Calculated ionisation energy, electron affinity and minimum direct gap of films that contain oxygen

This table covers 13 films that contain oxygen. Their ionisation energy, electron affinity and minimum direct gap were calculated with PBEsol+U using SIESTA. Relaxed structures served as input, obtained beforehand with PBEsol.

| crystal | crystal structure | film | ionisation energy (eV) | electron affinity (eV) | minimum direct gap (eV) |
|---|---|---|---|---|---|
| TiGe2O6(001) | C2 | 11.6 Å | 8.3 | 4.83 | 3.5 |
| ZrTiO4(010) | P2/c | 15.4 Å | 7.8 | 4.45 | 3.5 |
| TiSiO4(100) | Cmmm | 12.5 Å | 7.7 | 6.08 | 1.6 |
| HfTiO4(100) | Pmn2_1 | 5.8 Å | 7.5 | 3.10 | 4.4 |
| BaSrTiSnO6(100) | I-4 | 11.3 Å | 5.9 | 3.45 | 2.5 |
| TiSnO4(100) | Pmn2_1 | 4.6 Å | 5.9 | 4.20 | 1.8 |
| TiO2(001) | I4_1/amd | 9.6 Å | 5.8 | 4.12 | 2.1 |
| MgTi2O5(001) | Cmcm | 5.0 Å | 5.7 | 2.45 | 3.5 |
| AlCuO2(100) | Pna2_1 | 13.0 Å | 5.3 | 4.20 | 1.4 |
| Cu2O(111) | Pn-3m | 9.8 Å | 5.1 | 4.30 | 0.8 |
| AlInCu2O4(11-20) | P-3m1 | 4.6 Å | 4.8 | 4.23 | 0.6 |
| ScInCu2O4(010) | C2/m | 6.5 Å | 4.8 | 3.69 | 1.1 |
| Cs2CuAuO2(010) | C2/m | 8.7 Å | 2.5 | 1.21 | 1.3 |

In most cases, a crystal whose ionisation energy is higher also has a larger minimum direct gap. TiSiO4(100) runs against this tendency: its ionisation energy of 7.7 eV is higher than that of MgTi2O5(001) (5.7 eV), yet its minimum direct gap, 1.6 eV, is smaller than the 3.5 eV of MgTi2O5(001). Similar ionisation energy does not imply similar minimum direct gap: ZrTiO4(010) (7.8 eV, 3.5 eV) and TiSiO4(100) (7.7 eV, 1.6 eV) show this.